Below are 11 films with (110) faces. For each one, UPET 0.3.1 calculations at the PET-OMAD-S level give the surface energy and mean nearest-neighbour distance shown.

```
crystal        crystal structure    film  surface energy (J/m²)  mean nearest-neighbour distance (Å)
Pb2SeS(110)                 P4mm  18.4 Å                  0.210                                2.831
Na3Bi(110)                 Fm-3m  16.1 Å                  0.334                                3.194
Li2GaPTe(110)             P4/mmm   5.0 Å                  0.352                                2.529
SnSe(110)              rock salt  14.7 Å                  0.422                                2.872
CdSnAs2(110)               I-42d   8.6 Å                  0.508                                2.600
InP(110)             zinc blende   6.2 Å                  0.731                                2.525
ScAg2(110)                I4/mmm  10.1 Å                  1.202                                2.829
ZnBeO2(110)                I-42d   9.1 Å                  1.254                                1.685
YPtSb(110)          half-Heusler  13.9 Å                  1.284                                2.758
Hf3TiCN3(110)               P4mm   9.0 Å                  1.486                                2.142
TiNbCu4(110)                Amm2   5.7 Å                  2.089                                2.497
```

The surface energy is highest for TiNbCu4(110), at 2.089 J/m², and lowest for Pb2SeS(110), at 0.210 J/m². Sort the table by mean nearest-neighbour distance, and the surface energy mostly decreases along it. The tendency breaks for ScAg2(110) and Li2GaPTe(110). With 2.829 Å against 2.529 Å, the mean nearest-neighbour distance of ScAg2(110) is larger, yet its surface energy (1.202 J/m²) is higher than that of Li2GaPTe(110) (0.352 J/m²). Another exception appears for YPtSb(110) and InP(110). The mean nearest-neighbour distance of YPtSb(110) is larger than that of InP(110), at 2.758 Å versus 2.525 Å, but YPtSb(110) has a higher surface energy: 1.284 J/m² compared with 0.731 J/m².